**Calculated electron affinity, ionisation energy and band gap for films with (100) faces**

We calculate the electron affinity, ionisation energy and band gap of 11 films with (100) faces with LDA, running SIESTA 5.4.2, and collect the results in this table. All structures use geometries that PBE relaxed beforehand.

| crystal | crystal structure | film | electron affinity (eV) | ionisation energy (eV) | band gap (eV) |
|---|---|---|---|---|---|
| HfWO4(100) | Pmn2_1 | 6.1 Å | 3.639 | 3.88 | 0.24 |
| AlIn2Sb3(100) | I-4m2 | 6.9 Å | 4.572 | 4.76 | 0.19 |
| Al3Ga2Sb4As(100) | Imm2 | 8.7 Å | 4.216 | 4.83 | 0.61 |
| Si2Sn(100) | I-4m2 | 4.1 Å, H-capped | 3.631 | 4.93 | 1.30 |
| MgGeN2(100) | Pna2_1 | 11.1 Å | 3.696 | 4.93 | 1.24 |
| Ge3Sn(100) | Pmn2_1 | 6.3 Å, H-capped | 3.342 | 5.06 | 1.72 |
| Zn5TeSe4(100) | I-4m2 | 6.2 Å | 3.797 | 5.50 | 1.70 |
| Ge4Se5S3(100) | C2 | 5.1 Å | 4.803 | 5.53 | 0.72 |
| NaAg4Br5(100) | C2/m | 12.0 Å | 5.430 | 6.22 | 0.78 |
| In2O3(100) | C2/m | 12.9 Å | 6.028 | 6.75 | 0.72 |
| TiWO5(100) | Pmn2_1 | 9.5 Å | 5.758 | 6.76 | 1.00 |

- HfWO4(100) shows the lowest ionisation energy (3.88 eV), while TiWO5(100) shows the highest (6.76 eV).
- As a rule, though not without exceptions, the ionisation energy is higher where the electron affinity is larger.
- The tendency does not hold for AlIn2Sb3(100) and Ge3Sn(100). Although AlIn2Sb3(100) has a larger electron affinity (4.572 eV, against 3.342 eV for Ge3Sn(100)), its ionisation energy of 4.76 eV is lower than the 5.06 eV of Ge3Sn(100).